Formation energies calculated for crystals of space group R-3m

Using CP2K 2026.2, we computed the formation energies of 12 crystals of space group R-3m at the PBEsol level. The results are listed in the table. The column for the mean atomic mass contains values derived from the chemical formulae, not from the calculations.

```
crystal	mean atomic mass (u)	formation energy (eV/atom)
CoCuSi4	39.1	-0.1943
KHF2	19.5	-2.3212
Ag5Ge2	97.8	0.1259
NaHF2	15.5	-2.2789
Hf4WC5	95.8	-0.8937
LiCd	59.7	-0.1537
TiTaSi2	71.2	-0.3178
GaAuO2	74.7	-1.1813
Zn2PI	72.2	-0.1768
Sc4AlN5	27.7	-1.9774
Co2PI	68.9	-0.1373
LiHF2	11.5	-2.3627
```

The formation energy ranges from -2.3627 eV/atom for LiHF2 to 0.1259 eV/atom for Ag5Ge2. A higher mean atomic mass is, for most of the crystals, accompanied by a higher formation energy. This trend is not without exceptions. Hf4WC5 has a higher mean atomic mass than LiCd (95.8 u against 59.7 u), yet its formation energy is lower (-0.8937 eV/atom against -0.1537 eV/atom). Averaged over the 3 crystals that contain fluorine, the formation energy is -2.3209 eV/atom, against -0.5452 eV/atom for the others.